Calculated band gap, electron affinity and ionisation energy of single layers that contain sulfur

For 13 single layers that contain sulfur, the band gap, electron affinity and ionisation energy below were computed with r2SCAN using GPAW 26.7.0. Structures: relaxed with PBEsol before these calculations.

```
crystal     band gap (eV)  electron affinity (eV)  ionisation energy (eV)
WMo2S6               1.84                   4.229                    6.06
CdS                  1.20                   4.216                    5.41
HfMoS4               0.00                   6.343                    6.37
In3Se2S              2.25                   4.138                    6.39
HfSnS4               0.67                   6.198                    6.87
Hf2PtSnS8            1.25                   5.327                    6.57
ZrHf4TiS12           1.08                   5.460                    6.54
Hf2TiS6              0.82                   5.589                    6.41
GeSeS                0.26                   5.805                    5.92
HgPSe2S              1.88                   4.175                    6.06
Hf2SeS3              1.14                   5.115                    6.25
ZrHfSnS6             1.41                   5.413                    6.82
Mo3Se2S4             1.82                   4.064                    5.89
```

The band gap ranges from 0.00 eV for HfMoS4 to 2.25 eV for In3Se2S. The band gap mostly falls as the electron affinity rises: a larger electron affinity tends to come with a smaller band gap.

HgPSe2S goes against this: its electron affinity is larger than that of Mo3Se2S4 (4.175 eV against 4.064 eV), yet its band gap is larger (1.88 eV against 1.82 eV). The 7 crystals that contain hafnium average 0.91 eV in band gap, the others 1.54 eV.